Lattice parameter a, density and effective hole mass of crystals of space group Pm-3m that contain oxygen

This entry gives lattice parameter a, density and effective hole mass for 7 crystals of space group Pm-3m that contain oxygen. The values come from r2SCAN calculations in the unnamed code. Mean atomic mass does not depend on the calculations. The formula fixes it.

| crystal | a (Å) | mean atomic mass (u) | density (g/cm³) | hole mass (mₑ) |
|---|---|---|---|---|
| Li8S3O | 5.4338 | 14.0 | 1.74 | 0.8 |
| Li8Te3O | 6.0677 | 37.9 | 3.38 | 0.6 |
| Ca3VO4 | 4.6706 | 29.4 | 3.83 | 3.9 |
| Sr3CaO4 | 5.0819 | 45.9 | 4.64 | 0.9 |
| Sr3NiO4 | 4.9802 | 48.2 | 5.18 | 1.0 |
| CeZr3O8 | 5.1772 | 45.1 | 6.48 | 1.5 |
| Ce3ZrO8 | 5.3516 | 53.3 | 6.93 | 2.0 |

The lattice parameter a mostly runs against the effective hole mass. A larger effective hole mass tends to mean a smaller lattice parameter a. Compare Ce3ZrO8 with Sr3CaO4. Ce3ZrO8 has the larger effective hole mass (2.0 mₑ against 0.9 mₑ), but its lattice parameter a is larger (5.3516 Å against 5.0819 Å).